Results for crystals of space group C2/m: band gaps

The table lists band gaps for 8 crystals of space group C2/m, calculated with MS2 in GPAW 26.7.0. All crystals were first relaxed with PBE+D3(BJ), and the calculations were then performed on the relaxed structures. The mean atomic mass in the table comes from the formula of each crystal rather than from the calculations.

<table>
<tr><th>crystal</th><th>band gap (eV)</th><th>mean atomic mass (u)</th></tr>
<tr><td>VSn2Se4S2</td><td>0.0</td><td>74.26</td></tr>
<tr><td>Ga3Te2Se</td><td>1.0</td><td>90.56</td></tr>
<tr><td>BiBr3</td><td>2.9</td><td>112.17</td></tr>
<tr><td>TaWSe2S2</td><td>0.0</td><td>97.81</td></tr>
<tr><td>NbBiBr8</td><td>0.4</td><td>94.11</td></tr>
<tr><td>NbBiI8</td><td>0.3</td><td>131.71</td></tr>
<tr><td>TaPtSe2S2</td><td>0.0</td><td>99.68</td></tr>
<tr><td>GaCuI4</td><td>0.0</td><td>106.81</td></tr>
</table>

The 3 crystals that contain bismuth have a mean band gap of 1.2 eV, compared with 0.2 eV for the others. Within this set, there is no evident tendency linking band gap with mean atomic mass.